## The density and mean nearest-neighbour distance of some crystals of two elements

We calculated the density and mean nearest-neighbour distance of 11 crystals of two elements with revTPSS. The calculations were run in VASP 6.6.1. The results are in the table. Unlike the other columns, the mean atomic mass is not calculated. It is taken from the formula.

| crystal | structure | mean atomic mass (u) | density (g/cm³) | mean nearest-neighbour distance (Å) |
|---|---|---|---|---|
| InSn | NiAs type | 116.76 | 6.89 | 3.0488 |
| Ge2Sn3 | P4/mbm | 100.28 | 7.20 | 2.9700 |
| GeSe | rock salt | 75.80 | 5.99 | 2.7581 |
| NbAu2 | P6/mmm | 162.28 | 15.93 | 2.6932 |
| Ni3Pt | Cu3Au type | 92.79 | 13.22 | 2.5452 |
| NbCo2 | cubic Laves | 70.26 | 9.44 | 2.4939 |
| Ni3Pt | P2/m | 92.79 | 12.98 | 2.4592 |
| YN | rock salt | 51.46 | 5.83 | 2.4476 |
| PdS | P4_2/mmc | 69.24 | 6.13 | 2.3285 |
| Sb2O3 | P-3m1 | 58.30 | 6.97 | 2.2485 |
| SiO2 | R32 | 20.03 | 2.04 | 1.6263 |

The density is highest for NbAu2, at 15.93 g/cm³. It is lowest for SiO2, at 2.04 g/cm³. The mean atomic mass and the density tend to rise together. A crystal with a higher mean atomic mass usually has a higher density too. InSn and NbCo2 go against this trend. The mean atomic mass of InSn is higher (116.76 u against 70.26 u). But its density is lower (6.89 g/cm³ against 9.44 g/cm³). Heavier atoms do not make InSn denser than NbCo2. Its atoms take up more room, with 28.155 Å³ per atom against 12.364 Å³. So its density is lower.